Values of electron affinity and band gap are given for 12 films that contain oxygen. All were obtained from HISS calculations performed with the unnamed plane-wave code. The structures used here had been relaxed previously with a separate method, HSE06.

| crystal | crystal structure | film | electron affinity (eV) | band gap (eV) |
|---|---|---|---|---|
| Zn2GaNO2(100) | Cmc2_1 | 4.8 Å | 2.80 | 3.75 |
| NiMoO4(110) | Cmcm | 9.4 Å | 2.98 | 3.89 |
| Ba3MoO6(010) | C2/m | 6.0 Å | 1.46 | 4.14 |
| Li2O(311) | antifluorite | 13.8 Å | 1.08 | 4.58 |
| Sr2TiO4(100) | I4/mmm | 3.9 Å | 0.94 | 4.63 |
| Ga2O3(100) | Pbcn | 14.7 Å | 3.03 | 5.11 |
| ZnSiO3(11-20) | R-3 | 9.5 Å | 3.16 | 5.78 |
| Ca2Ge3O8(110) | C2/m | 15.4 Å | 2.74 | 5.83 |
| CaMoO4(101) | I4_1/a | 9.5 Å | 1.81 | 6.12 |
| GeO2(101) | P4_12_12 | 12.3 Å | 4.29 | 6.15 |
| BaMoO4(001) | I4_1/a | 6.3 Å | 2.15 | 6.42 |
| SrTa2O6(11-20) | P-31m | 7.9 Å | 2.60 | 6.65 |

The band gap ranges from 3.75 eV for Zn2GaNO2(100) to 6.65 eV for SrTa2O6(11-20). Among the crystals listed, the electron affinity gives no clear indication of the band gap. Although their electron affinity is almost equal, 2.98 eV for NiMoO4(110) and 3.03 eV for Ga2O3(100), the two differ clearly in band gap: 3.89 eV against 5.11 eV.